Table of distance to the site's neighbours and substitution energy for point defects in crystals that contain antimony

The table lists the distance to the site's neighbours and substitution energy of 20 point defects in crystals that contain antimony, which we calculate with PET-MAD-S 1.6+D3(BJ) in UPET 0.3.1.

```json
[
  {"crystal": "BiSb3Te5Se", "crystal structure": "R3m", "defect": "I-doped, cell of 40 atoms", "mean distance to neighbours (Å)": 3.22, "substitution energy (eV)": 0.302},
  {"crystal": "SbI3", "crystal structure": "R-3", "defect": "Pb-doped, cell of 32 atoms", "mean distance to neighbours (Å)": 3.18, "substitution energy (eV)": -0.901},
  {"crystal": "Sb2Te2Se", "crystal structure": "P-1", "defect": "Br-doped, cell of 30 atoms", "mean distance to neighbours (Å)": 3.18, "substitution energy (eV)": -0.286},
  {"crystal": "Bi2Sb2Te5Se", "crystal structure": "P-1", "defect": "Pb-doped, cell of 30 atoms", "mean distance to neighbours (Å)": 3.15, "substitution energy (eV)": -0.276},
  {"crystal": "BiSb3Te6", "crystal structure": "R3m", "defect": "Cl-doped, cell of 30 atoms", "mean distance to neighbours (Å)": 3.00, "substitution energy (eV)": -0.617},
  {"crystal": "RuSb2", "crystal structure": "Pnnm", "defect": "Pb-doped, cell of 24 atoms", "mean distance to neighbours (Å)": 2.91, "substitution energy (eV)": 0.857},
  {"crystal": "GaSb", "crystal structure": "zinc blende", "defect": "Pb-doped, cell of 32 atoms", "mean distance to neighbours (Å)": 2.88, "substitution energy (eV)": 1.104},
  {"crystal": "Ga3In3Sb4P2", "crystal structure": "C222", "defect": "Sn-doped, cell of 24 atoms", "mean distance to neighbours (Å)": 2.78, "substitution energy (eV)": 0.513},
  {"crystal": "TaNb3Sb4", "crystal structure": "Cm", "defect": "Ti-doped, cell of 32 atoms", "mean distance to neighbours (Å)": 2.78, "substitution energy (eV)": -0.676},
  {"crystal": "Al3Ga3Sb5As", "crystal structure": "Cm", "defect": "Te-doped, cell of 24 atoms", "mean distance to neighbours (Å)": 2.73, "substitution energy (eV)": -0.283},
  {"crystal": "AlGaIn2Sb4", "crystal structure": "Cm", "defect": "Ge-doped, cell of 32 atoms", "mean distance to neighbours (Å)": 2.68, "substitution energy (eV)": 0.806},
  {"crystal": "CdSnSb2", "crystal structure": "I-42d", "defect": "Au-doped, +0.75% biaxial strain in the (001) plane, cell of 32 atoms", "mean distance to neighbours (Å)": 2.68, "substitution energy (eV)": 0.620},
  {"crystal": "GaIn4Sb3As2", "crystal structure": "Cm", "defect": "Al-doped, cell of 30 atoms", "mean distance to neighbours (Å)": 2.60, "substitution energy (eV)": -0.157},
  {"crystal": "Sb2Se3", "crystal structure": "Pnma", "defect": "P-doped, cell of 40 atoms", "mean distance to neighbours (Å)": 2.59, "substitution energy (eV)": 1.148},
  {"crystal": "Al4Sb3As", "crystal structure": "P-43m", "defect": "Zn-doped, cell of 32 atoms", "mean distance to neighbours (Å)": 2.58, "substitution energy (eV)": 0.500},
  {"crystal": "InAlSb2", "crystal structure": "P3m1", "defect": "P-doped, cell of 36 atoms", "mean distance to neighbours (Å)": 2.57, "substitution energy (eV)": -0.252},
  {"crystal": "Al3Ga2SbAs4", "crystal structure": "R3m", "defect": "Zn-doped, cell of 30 atoms", "mean distance to neighbours (Å)": 2.50, "substitution energy (eV)": 0.433},
  {"crystal": "Ga5SbAs4", "crystal structure": "R3m", "defect": "Al-doped, cell of 30 atoms", "mean distance to neighbours (Å)": 2.46, "substitution energy (eV)": -0.299},
  {"crystal": "AlGaSbAs", "crystal structure": "P3m1", "defect": "Ge-doped, −2% biaxial strain in the (0001) plane, cell of 36 atoms", "mean distance to neighbours (Å)": 2.40, "substitution energy (eV)": 0.358},
  {"crystal": "Na2LiSbO4", "crystal structure": "P-6m2", "defect": "Zn-doped, −1% biaxial strain in the (0001) plane, cell of 32 atoms", "mean distance to neighbours (Å)": 1.98, "substitution energy (eV)": -0.662}
]
```

Sorting by substitution energy leaves the distance to the site's neighbours without a clear pattern. The defects carry no charge, and the energies assume exchange of atoms with the pure elements.